## Overview of lattice thermal conductivity at 300 K, mean nearest-neighbour distance and density in crystals that contain potassium

We ran PET-MAD-S 1.6 calculations in UPET for 10 crystals that contain potassium, and the table shows the resulting lattice thermal conductivity at 300 K, mean nearest-neighbour distance and density. No calculation was needed for the mean atomic mass, because it is set by the formula of each crystal.

```
crystal         structure  lattice thermal conductivity at 300 K (W/(m K))  mean nearest-neighbour distance (Å)  mean atomic mass (u)  density (g/cm³)
KMgP               P4/nmm                                             4.62                                 2.89                  31.5              2.1
KMgAs              P4/nmm                                             4.16                                 2.96                  46.1              2.9
KMgF3    cubic perovskite                                             7.91                                 2.15                  24.1              3.2
KScO2                R-3m                                             9.51                                 2.29                  29.0              3.5
KZnSb               P-6m2                                             4.29                                 2.98                  75.4              4.0
KYO2                 R-3m                                             7.49                                 2.43                  40.0              4.1
KYTe2                R-3m                                             3.18                                 3.21                  95.8              4.5
KMgBi              P4/nmm                                             2.97                                 3.22                  90.8              4.5
KLaO2                R-3m                                             4.80                                 2.56                  52.5              4.7
KBiS2                R-3m                                             1.82                                 2.94                  78.0              4.7
```

As a rule of thumb for this set, the larger the mean nearest-neighbour distance, the lower the lattice thermal conductivity at 300 K, with some exceptions. An example that goes the other way: the mean nearest-neighbour distance of KZnSb (2.98 Å) is larger than that of KBiS2 (2.94 Å), and still KZnSb has a higher lattice thermal conductivity at 300 K, 4.29 W/(m K) compared with 1.82 W/(m K). The lattice thermal conductivity at 300 K spans from 1.82 W/(m K) for KBiS2 up to 9.51 W/(m K) for KScO2.